## Values of exciton binding energies for crystals that contain silicon

This table contains calculated exciton binding energies for 15 crystals that contain silicon. Method: HSE06+BSE. Code: VASP. The geometries were taken from a prior relaxation with HSE06. The mean atomic mass is fixed by the formula and does not depend on the calculations.

```
crystal            binding energy of the lowest direct exciton (eV)  mean atomic mass (u)
TiSiO4 (F-43m)                                                  2.3                 23.32
SiC2N4 (Pn-3m)                                                  2.0                 15.45
BaSiF6 (R-3m)                                                   1.7                 34.93
ZrSiO4 (F-43m)                                                  1.6                 30.55
SiPbO4 (I-4)                                                    1.6                 49.88
SiO2 (P6_322)                                                   1.5                 20.03
TiSiO4 (P2_1)                                                   1.4                 23.32
SnSiO4 (P321)                                                   1.3                 35.13
SiO2 (P3_221)                                                   1.2                 20.03
HfSiO4 (F-43m)                                                  1.2                 45.10
Hf2SiGeO8 (I-4m2)                                               0.7                 48.81
Si2N2O (Cmc2_1)                                                 0.5                 20.04
MgSiO3 (Cmcm)                                                   0.5                 20.08
SiSn6O8 (F-43m)                                                 0.4                 57.89
SiC3N4 (Pm)                                                     0.3                 15.02
```

- The exciton binding energy is largest for TiSiO4 (F-43m) and smallest for SiC3N4, at 2.3 eV and 0.3 eV respectively.
- Sorting by mean atomic mass does not bring the values of exciton binding energy into any recognizable order.
- Replacing one element by the next heavier member of its group lowers the exciton binding energy each time (TiSiO4 (F-43m) 2.3 eV, ZrSiO4 1.6 eV, HfSiO4 1.2 eV).
- Pair with matching mean atomic mass but differing exciton binding energy: SiO2 (P6_322) (20.03 u, 1.5 eV) and MgSiO3 (20.08 u, 0.5 eV).